Here we look at 11 films that contain magnesium. For each one, revPBE calculations in GPAW 26.7.0 gave the minimum direct gap and ionisation energy shown in the table. The crystal structures were relaxed beforehand with another method, PBE.

| crystal | crystal structure | film | minimum direct gap (eV) | ionisation energy (eV) |
|---|---|---|---|---|
| MgZn4S5(11-20) | – | 8 Å, S at the surface | 2.8 | 6.149 |
| MgHgS2(11-20) | R3m | 4.1 Å | 2.7 | 6.051 |
| Mg2Zn8Se5S5(11-20) | – | 8 Å, Se at the surface | 2.6 | 5.942 |
| MgCd2Se3(10-10) | P6_3mc | 11.3 Å | 1.5 | 5.782 |
| MgZnO2(11-20) | P3m1 | 8.2 Å | 2.2 | 5.577 |
| MgSiO3(001) | C2/c | 5.0 Å | 3.2 | 5.564 |
| Mg2Zn8Te5S5(11-20) | – | 8 Å, Te at the surface | 2.4 | 5.524 |
| MgPbSeS(11-20) | R3m | 8.1 Å | 2.1 | 5.082 |
| MgSiN2(100) | Pna2_1 | 13.3 Å | 2.3 | 4.648 |
| MgSnBi2(11-20) | R3m | 4.8 Å | 0.7 | 4.438 |
| Mg2Sn(111) | antifluorite | 7.9 Å | 1.1 | 3.438 |

MgSiO3(001) has the largest minimum direct gap, 3.2 eV, and MgSnBi2(11-20) the smallest, 0.7 eV. Crystals with a larger minimum direct gap mostly have a higher ionisation energy as well. Not every pair follows this. For MgSiO3(001) and Mg2Zn8Se5S5(11-20) the minimum direct gap is 3.2 eV and 2.6 eV, and the ionisation energy is 5.564 eV and 5.942 eV, so MgSiO3(001) has the larger minimum direct gap but the lower ionisation energy.